The table below lists the work function, mean nearest-neighbour distance and surface energy of 17 films with (111) faces, all calculated with PBE in GPAW 26.7.0.

| crystal | crystal structure | film | work function (eV) | mean nearest-neighbour distance (Å) | surface energy (J/m²) |
|---|---|---|---|---|---|
| Au(111) | fcc | 14.4 Å | 5.19 | 2.95 | 0.7 |
| Ag(111) | fcc | 9.6 Å | 4.50 | 2.92 | 0.7 |
| Al(111) | fcc | 16.3 Å | 4.06 | 2.86 | 0.9 |
| Pd3Sn(111) | Cu3Au type | 7.0 Å | 4.69 | 2.82 | 1.1 |
| Pd(111) | fcc | 11.4 Å | 5.23 | 2.78 | 1.3 |
| ScPt3(111) | Cu3Au type | 4.6 Å | 4.75 | 2.76 | 1.7 |
| ZnPt3(111) | Cu3Au type | 9.1 Å | 5.18 | 2.74 | 1.4 |
| Nb(111) | bcc | 10.5 Å | 3.82 | 2.73 | 2.4 |
| Ta(111) | bcc | 6.7 Å | 3.77 | 2.71 | 2.8 |
| TiAl2(111) | fluorite | 17.8 Å | 4.44 | 2.66 | 1.2 |
| Rh(111) | fcc | 4.4 Å | 5.15 | 2.65 | 2.0 |
| K2WCl6(111) | Fm-3m | 17.3 Å | 4.17 | 2.62 | 0.1 |
| Cu(111) | fcc | 12.6 Å | 4.78 | 2.56 | 1.3 |
| TaCo3(111) | Cu3Au type | 10.5 Å | 4.90 | 2.52 | 2.7 |
| Fe3Si(111) | Cu3Au type | 6.2 Å | 4.81 | 2.50 | 1.8 |
| Ni(111) | fcc | 12.2 Å | 5.06 | 2.47 | 1.9 |
| Co(111) | fcc | 12.2 Å | 5.04 | 2.45 | 2.1 |

Of the crystals in the table, Pd(111) has the largest work function (5.23 eV) and Ta(111) has the smallest work function (3.77 eV). Knowing the work function of a crystal in this table does not say much about its mean nearest-neighbour distance.